# Volume per atom, minimum optical phonon frequency and band gap of crystals of space group Cmmm that contain silicon

The table below lists the volume per atom, minimum optical phonon frequency and band gap of 15 crystals of space group Cmmm that contain silicon, calculated with PBE in the unnamed plane-wave code.

| crystal | volume per atom (Å³) | min. optical phonon at Γ (cm⁻¹) | band gap (eV) |
|---|---|---|---|
| HfSi | 17.7 | 87.54 | 0.000 |
| NbSi | 15.9 | −82.88 | 0.000 |
| WMoSi2Ge2 | 14.5 | 153.92 | 0.000 |
| W3MoSi8 | 13.7 | 116.67 | 0.000 |
| WMoSi4 | 13.6 | 173.19 | 0.000 |
| VSi | 13.0 | −74.46 | 0.000 |
| ZrSiO4 | 10.5 | 143.95 | 1.423 |
| HfSi2SnO8 | 10.3 | 87.95 | 2.565 |
| SnSiO4 | 10.2 | 142.08 | 1.831 |
| NbSiO4 | 9.9 | 162.38 | 0.000 |
| TiSi2SnO8 | 9.8 | 137.66 | 1.803 |
| Si2GeSnO8 | 9.5 | 151.38 | 2.198 |
| Si2SnCO8 | 9.3 | −531.33 | 1.945 |
| SiGeO4 | 8.9 | 183.15 | 2.716 |
| Si3GeO8 | 8.4 | 203.52 | 3.570 |

The largest volume per atom belongs to HfSi, at 17.7 Å³. The smallest belongs to Si3GeO8, at 8.4 Å³. As a rule, the band gap tends to be smaller where the volume per atom is larger.

Against the tendency, the band gap of ZrSiO4 is larger than that of NbSiO4 (1.423 eV against 0.000 eV), even though ZrSiO4 has the larger volume per atom (10.5 Å³ against 9.9 Å³). HfSi2SnO8 and TiSi2SnO8 are another exception. HfSi2SnO8 has the larger volume per atom (10.3 Å³ against 9.8 Å³), yet its band gap is larger than that of TiSi2SnO8 (2.565 eV against 1.803 eV).

A band gap from PBE is usually smaller than the measured one. Volumes calculated with PBE are usually slightly larger than measured ones, which makes the densities slightly too low. In the phonon table, negative frequencies are how the code reports imaginary frequencies. An imaginary frequency means the structure is not stable in this form.